Calculated effective hole mass and shear modulus for 7 crystals that contain silicon are given in the table. The calculations used r2SCAN as implemented in VASP 6.6.1. Calculations of this kind do not establish whether all of these crystals can actually be made, and some of them exist only on paper.

```
crystal,hole mass (mₑ),shear modulus (GPa)
SiO2 (Pbcn),1.028,238
GeSiC2 (P3m1),0.549,181
CrSi2 (P6_422),1.150,177
SiO2 (I-42d),3.231,33
Cd2Si2SbAs3 (C2),0.129,32
In2CdSiAs4 (I-42m),0.120,32
Cd2Si2Sb3As (C2),0.096,28
```

The shear modulus ranges from 28 GPa for Cd2Si2Sb3As to 238 GPa for SiO2 (Pbcn). The shear modulus and the effective hole mass broadly rise together. Crystals with a higher shear modulus mostly also have a larger effective hole mass. Compare SiO2 (Pbcn) with SiO2 (I-42d). The shear modulus is 238 GPa for SiO2 (Pbcn) and 33 GPa for SiO2 (I-42d), so it is higher for SiO2 (Pbcn), yet the effective hole mass of SiO2 (Pbcn), 1.028 mₑ, is smaller than the 3.231 mₑ of SiO2 (I-42d). The 3 crystals that contain cadmium have a mean shear modulus of 31 GPa, against 157 GPa for the others.